Here you will find 13 point defects in crystals that contain carbon, each with its density of states near the Fermi level and substitution energy. None of these values are measured. They come from LDA calculations run in VASP 6.6.1.

| crystal | crystal structure | defect | DOS within 0.4 eV of the Fermi level (states/eV per atom) | substitution energy (eV) |
|---|---|---|---|---|
| ZrHfCN | P3m1 | S-doped, cell of 36 atoms | 0.314 | 1.81 |
| Hf3CN2 | P-3m1 | P-doped, cell of 24 atoms | 0.274 | 1.72 |
| Ti2CN | R-3m | P-doped, cell of 28 atoms | 0.327 | 1.61 |
| Hf2InC | P6_3/mmc | P-doped, cell of 32 atoms | 0.309 | 0.58 |
| Si6Ge5C | Cm | Al-doped, cell of 36 atoms | 0.117 | 0.30 |
| Ti4VCrC4 | C2/m | S-doped, cell of 30 atoms | 0.612 | 0.24 |
| Ta2Nb4C3 | Cm | Zr-doped, cell of 27 atoms | 0.482 | 0.19 |
| ZrVC2 | P4/mmm | B-doped, cell of 32 atoms | 0.414 | −0.08 |
| NbSiC2 | P6_3mc | Ta-doped, cell of 32 atoms | 0.390 | −0.12 |
| HfTiC2 | R-3m | Ta-doped, cell of 28 atoms | 0.170 | −0.15 |
| Nb2CN | R-3m | Zr-doped, cell of 28 atoms | 0.332 | −1.14 |
| CuC2S2N2 | – | Li-doped, sheet, cell of 35 atoms | 0.303 | −1.59 |
| Si3Ge2C | I-4m2 | P-doped, cell of 30 atoms | 0.156 | −2.18 |

The density of states near the Fermi level and the substitution energy do not follow each other in any clear way here. With densities of states near the Fermi level of 0.309 states/eV per atom and 0.303 states/eV per atom, P-doped Hf2InC and Li-doped CuC2S2N2 are nearly alike in this respect. Their substitution energies, however, are 0.58 eV and −1.59 eV.

Defect energies in this set are for neutral defects, with atoms exchanged with the pure elements.